### Computed volume per atom, Debye temperature and bulk modulus for a set of crystals of space group Pm that contain oxygen

This table contains calculated volume per atom, Debye temperature and bulk modulus for 13 crystals of space group Pm that contain oxygen. Method: MACE-MPA-0. Code: MACE.

| crystal | volume per atom (Å³) | elastic Debye temperature (K) | bulk modulus (GPa) |
|---|---|---|---|
| Zn2CdSnO4 | 14.67 | 198 | 68 |
| Cs2Y2S3O | 27.30 | 251 | 38 |
| Rb2Y2S3O | 25.66 | 283 | 39 |
| MgZn4Cd3O8 | 13.99 | 316 | 107 |
| K2Y2S3O | 24.32 | 327 | 42 |
| MgCdO2 | 14.53 | 340 | 94 |
| Mg2ZnCdS2O2 | 17.73 | 342 | 72 |
| Mg3ZnCd2O6 | 13.73 | 374 | 97 |
| Mg2ZnCdO4 | 13.32 | 379 | 101 |
| ZrHfTiNbO8 | 11.33 | 394 | 137 |
| Ca4SeS3O12 | 14.46 | 409 | 62 |
| SiGePb2O8 | 11.66 | 458 | 154 |
| Ba2Sc4ZrHfO12 | 13.07 | 470 | 148 |

A higher Debye temperature mostly goes with a smaller volume per atom in these crystals. Counter to this, Mg2ZnCdS2O2 combines a higher Debye temperature than MgZn4Cd3O8 (342 K against 316 K) with a larger volume per atom (17.73 Å³ against 13.99 Å³). The tendency also fails for Rb2Y2S3O relative to Zn2CdSnO4. With a higher Debye temperature (283 K against 198 K), Rb2Y2S3O has a volume per atom of 25.66 Å³, which is larger than the 14.67 Å³ of Zn2CdSnO4. For the 3 members that contain yttrium, the mean Debye temperature is 287 K. For all other members it is 368 K.